The table below lists band gap and volume per atom for 9 crystals that contain thallium. All values were calculated with AM05 in VASP.

| crystal | structure | band gap (eV) | volume per atom (Å³) |
|---|---|---|---|
| TlCl | rock salt | 2.4 | 33.22 |
| TlBr | rock salt | 2.2 | 36.97 |
| TlF | rock salt | 2.1 | 21.82 |
| TlI | rock salt | 2.1 | 42.86 |
| LiTl2FeF6 | P-3m1 | 1.3 | 15.67 |
| InTlSeS | R3m | 0.2 | 25.18 |
| YTlCdN2 | Pmm2 | 0.0 | 21.61 |
| InTlN2 | Cm | 0.0 | 16.46 |
| TlCuO2 | P6_3/mmc | 0.0 | 15.39 |

Crystals with a larger band gap mostly have a larger volume per atom as well. It is a tendency, not a strict rule. Against this, TlCl has a larger band gap than TlI (2.4 eV against 2.1 eV). Its volume per atom, 33.22 Å³, is smaller than that of TlI, 42.86 Å³. Measured band gaps are usually larger than those calculated with AM05. Calculations like these do not show whether all of these crystals can be made. Some of them exist only on paper.